## Computed band gaps of selected crystals of space group Pm-3n

Listed here are 7 crystals of space group Pm-3n with their band gaps. The values were calculated with PBE, using the unnamed plane-wave code. Unlike the other columns, the mean atomic mass comes from the formula rather than from the calculations.

```
crystal  band gap (eV)  mean atomic mass (u)
AlN                2.6                    20
W3O                0.0                   142
Cu                 0.0                    64
GaN                1.5                    42
VGe3               0.0                    67
BP                 0.7                    21
BN                 4.5                    12
```

Descending a group in one element gives the series BN 4.5 eV, AlN 2.6 eV, GaN 1.5 eV, and the band gap falls at every step. A higher mean atomic mass generally goes with a smaller band gap in this table, with some exceptions. Compared with BP, GaN has the higher mean atomic mass (42 u against 21 u) and yet the larger band gap (1.5 eV against 0.7 eV). Averaged over the 3 crystals that contain nitrogen, the band gap is 2.9 eV. The remaining crystals average 0.2 eV.